For 15 crystals that contain tin, the table gives the volume per atom and bulk modulus that LDA calculations in CP2K 2026.2 yield.

```
crystal     structure  volume per atom (Å³)  bulk modulus (GPa)
CsRbSnI6        F-43m                40.325               17.10
GeSnBi2Te5        R3m                31.423               36.95
GeSnTe2            Pm                28.698               39.30
SnSeS           P-3m1                23.016               39.92
TiSnS4           Imma                20.357               47.92
GeSnTeSe       P4/mmm                25.722               57.88
CdSnAs2         P-4m2                27.192               58.37
SnPb3Se4         Cmmm                26.659               59.32
Sn3PbSe4        Pm-3m                25.909               61.51
PbSnS2         P4/mmm                23.756               66.38
SnPb3S4         Pm-3m                24.096               66.38
GeSn        rock salt                22.631               66.94
CdSnP2          I-42d                24.386               68.08
Si5Sn            P3m1                21.539               83.34
CdSnO2           I4mm                17.466               90.14
```

The volume per atom and the bulk modulus tend to move in opposite directions: a larger volume per atom usually comes with a lower bulk modulus. CdSnP2 runs against this tendency: its volume per atom is larger than that of TiSnS4 (24.386 Å³ against 20.357 Å³), yet its bulk modulus is higher (68.08 GPa against 47.92 GPa). The smallest volume per atom belongs to CdSnO2 (17.466 Å³), the largest volume per atom to CsRbSnI6 (40.325 Å³).

These calculations leave open whether every crystal here can be made. Some of them exist only on paper.